Films with (010) faces: surface energy and mean nearest-neighbour distance

This brief covers 16 films with (010) faces. Their surface energy and mean nearest-neighbour distance, as listed in the table, were calculated with MACE-MPA-0+D3(BJ) in MACE.

```
crystal         crystal structure    film  surface energy (J/m²)  mean nearest-neighbour distance (Å)
Li2PdO2(010)                 Immm   5.7 Å                    1.2                                 1.94
HfSnO4(010)                  Cmmm   6.8 Å                    1.2                                 2.00
Cu2GeS3(010)                   Cc  11.3 Å                    0.7                                 2.23
InS(010)                     Pnnm   5.3 Å                    0.7                                 2.74
TaNbP2(010)                    Pc   4.7 Å                    2.6                                 2.47
NbVO5(010)                     Cm   3.7 Å                    0.7                                 1.77
SnSiO4(010)                  Cmmm   6.5 Å                    1.3                                 1.87
Mg3ZnO4(010)                 C2/m   6.0 Å                    2.3                                 2.01
SrSO3(010)                 P2_1/m   7.9 Å                    0.8                                 1.74
TiPtSi(010)                  Pnma   5.7 Å                    2.9                                 2.46
Ca3MnO4(010)                 C2/m   8.3 Å                    1.8                                 2.23
Ag2O3(010)                   Fdd2  12.8 Å                    1.1                                 2.02
In3AsPN(010)                   Cm   6.1 Å                    0.8                                 2.28
CaCl2(010)                   Pnnm  19.2 Å                    0.4                                 2.71
Ta2O5(010)                   Cmmm   6.6 Å                    0.9                                 1.93
Al2GaAs2P(010)               Imm2  18.0 Å                    0.9                                 2.38
```

- No clear relation between mean nearest-neighbour distance and surface energy is evident in this table.
- A close agreement in mean nearest-neighbour distance between Mg3ZnO4(010) (2.01 Å) and Ag2O3(010) (2.02 Å) is not reflected in their surface energy, which is 2.3 J/m² for Mg3ZnO4(010) and 1.1 J/m² for Ag2O3(010).
- Averaged over the 3 crystals that contain sulfur, the surface energy is 0.7 J/m². For the remaining crystals the mean is 1.4 J/m².
- The surface energy ranges from 0.4 J/m² for CaCl2(010) to 2.9 J/m² for TiPtSi(010).